**Crystals that contain iron: calculated maximum atomic spin moment, formation energy and volume per atom**

Table 1 lists the maximum atomic spin moment, formation energy and volume per atom of 7 crystals that contain iron. I calculated all values with PBE in VASP 6.6.1.

```
crystal,max. spin moment of an atom (μB),formation energy (eV/atom),volume per atom (Å³)
LiFeC2O6 (R32),4.0,-1.43,10.1
LiFeAsO4 (I-4),3.5,-1.39,13.7
InFePt2 (P4/mmm),3.0,-0.24,16.0
Fe3Pd2 (R-3m),3.0,0.05,13.6
ScAl4Fe4Sn4 (Fmm2),1.6,-0.02,16.9
CaAl9Fe3 (R32),0.9,-0.21,16.7
LaFe2CoSi2 (P6/mmm),0.7,-0.40,14.7
```

Of the crystals in the table, ScAl4Fe4Sn4 has the largest volume per atom, 16.9 Å³, and LiFeC2O6 has the smallest, 10.1 Å³. As a rule, though not without exception, a crystal with a larger maximum atomic spin moment has a smaller volume per atom here. An exception is ScAl4Fe4Sn4: its maximum atomic spin moment of 1.6 μB is larger than that of LaFe2CoSi2 (0.7 μB), but its volume per atom is larger, 16.9 Å³ compared with 14.7 Å³.